# Volume per atom, formation energy and density across crystals of space group P1 that contain phosphorus

Let's look at 7 crystals of space group P1 that contain phosphorus. We use UPET 0.3.1 with PET-OMat-S to calculate their volume per atom, formation energy and density, and the table sums them up.

| crystal | volume per atom (Å³) | formation energy (eV/atom) | density (g/cm³) |
|---|---|---|---|
| Al4Sb2AsP | 25.92 | -0.308 | 3.7 |
| Ga4Sb2AsP | 26.00 | -0.217 | 5.0 |
| In5AsP3N | 24.57 | -0.111 | 5.1 |
| In4Sb2AsP | 32.11 | -0.146 | 5.2 |
| PtSi3P2 | 17.35 | -0.423 | 5.4 |
| Ni4Bi3AsP4 | 17.58 | -0.111 | 8.3 |
| Ta3Nb3P4N2 | 14.48 | -0.744 | 9.3 |

Of all these crystals, Al4Sb2AsP shows the lowest density at 3.7 g/cm³, while Ta3Nb3P4N2 reaches 9.3 g/cm³, the highest density here. If we compare any two crystals, the one with the higher density most often has the smaller volume per atom. Take In4Sb2AsP and Al4Sb2AsP. The density of In4Sb2AsP is higher, 5.2 g/cm³ against 3.7 g/cm³, but its volume per atom, 32.11 Å³, is larger than that of Al4Sb2AsP, 25.92 Å³. In4Sb2AsP has the larger volume per atom, yet it is the denser of the two. The reason is that its atoms are heavier on average, 101.09 u against 57.17 u for Al4Sb2AsP. Density is mean atomic mass over volume per atom, so the heavier atoms more than make up for the extra room. Averaging the density over the 3 crystals that contain antimony gives 4.6 g/cm³. Over the remaining crystals it gives 7.0 g/cm³.